For 7 films with (100) faces that contain sulfur, electron affinity and ionisation energy were calculated with HSE06 in VASP 6.6.1 and are tabulated below. Before these calculations, each structure was relaxed with PBE.

| crystal | crystal structure | film | electron affinity (eV) | ionisation energy (eV) |
|---|---|---|---|---|
| CdSO4(100) | Pmn2_1 | 9.9 Å | 4.3 | 8.9 |
| Sn2SeS(100) | Pmn2_1 | 6.2 Å | 4.2 | 5.4 |
| CuSbS2(100) | Pnma | 9.2 Å | 4.2 | 5.2 |
| Pb6SeS5(100) | C2/m | 6.4 Å | 4.1 | 4.7 |
| Zn3Te2S(100) | I-4m2 | 6.3 Å | 3.5 | 5.8 |
| Pb5Se4S(100) | Immm | 8.7 Å | 3.4 | 5.2 |
| Mg5Te2S3(100) | I-4m2 | 8.6 Å | 3.0 | 6.0 |

CdSO4(100) has the largest electron affinity (4.3 eV), Mg5Te2S3(100) the smallest (3.0 eV). No clear trend links the ionisation energy to the electron affinity for these crystals.